**Computed Poisson's ratio and bulk modulus for a set of crystals of three elements**

The table below gives the Poisson's ratio and bulk modulus for 13 crystals of three elements. All values were obtained from PET-MAD-S 1.6 calculations carried out in UPET.

```
crystal,Poisson's ratio,bulk modulus (GPa)
TiAg4S4 (I-42m),0.36,44.6
CuScO2 (P6_3/mmc),0.34,145.6
SrAl2Ga2 (P-3m1),0.32,44.9
CsNaF2 (P4/mmm),0.31,31.7
Sc5InN6 (Cm),0.31,153.7
Zn5Cd2Te7 (R3m),0.30,43.8
AlIn2N3 (I-4m2),0.29,159.8
TiCu4Ru (F-43m),0.28,170.8
InAlN2 (P-4m2),0.28,173.6
HfMo2N3 (Cm),0.26,269.0
NbPtRu2 (P4/mmm),0.25,250.4
Zr5HfN4 (Pm),0.23,146.7
B4PN3 (P3m1),0.16,280.0
```

With a Poisson's ratio of 0.36, TiAg4S4 stands at the upper end of the range, while B4PN3, at 0.16, marks the lower end. In general, the bulk modulus decreases as the Poisson's ratio increases, so that a higher Poisson's ratio mostly goes with a lower bulk modulus. This trend is not without exceptions. InAlN2 has a higher Poisson's ratio than Zr5HfN4 (0.28 against 0.23), yet its bulk modulus is higher (173.6 GPa against 146.7 GPa). The 6 crystals that contain nitrogen have a mean Poisson's ratio of 0.26, compared with 0.31 for the remaining crystals.